Band gaps of crystals that contain bismuth

Values of band gaps were computed with vdW-DF2 in SIESTA 5.4.2 for 10 crystals that contain bismuth. They are listed below. Before the calculations, the structures were relaxed using PBE. Unlike the other columns, the mean atomic mass is not calculated but taken from the formula.

| crystal | mean atomic mass (u) | band gap (eV) |
|---|---|---|
| Al2Ga2BiAs3 (Pm) | 78 | 0.00 |
| GaMo6Bi (Pm-3) | 107 | 0.00 |
| Mn2Rh2Bi3Sb (Pm) | 133 | 0.00 |
| LaGa2BiO6 (P-3m1) | 58 | 2.25 |
| LaAl2BiO6 (P-3m1) | 50 | 2.34 |
| LaLu2BiO6 (P-3m1) | 79 | 1.32 |
| GaIn2BiO6 (R3) | 60 | 2.00 |
| LaSc2BiO6 (P-3m1) | 53 | 1.55 |
| Bi2Se3 (Pnma) | 131 | 0.97 |
| Ba2TaBiO6 (R-3) | 76 | 2.67 |

The mean band gap is 2.02 eV for the 6 crystals that contain oxygen and 0.24 eV for all other crystals in the table. There is a tendency for the mean atomic mass to be lower in crystals whose band gap is larger. The trend is broken by Ba2TaBiO6 and LaSc2BiO6. With 2.67 eV, Ba2TaBiO6 has a larger band gap than LaSc2BiO6 with 1.55 eV, but the mean atomic mass of Ba2TaBiO6 (76 u) is higher than that of LaSc2BiO6 (53 u).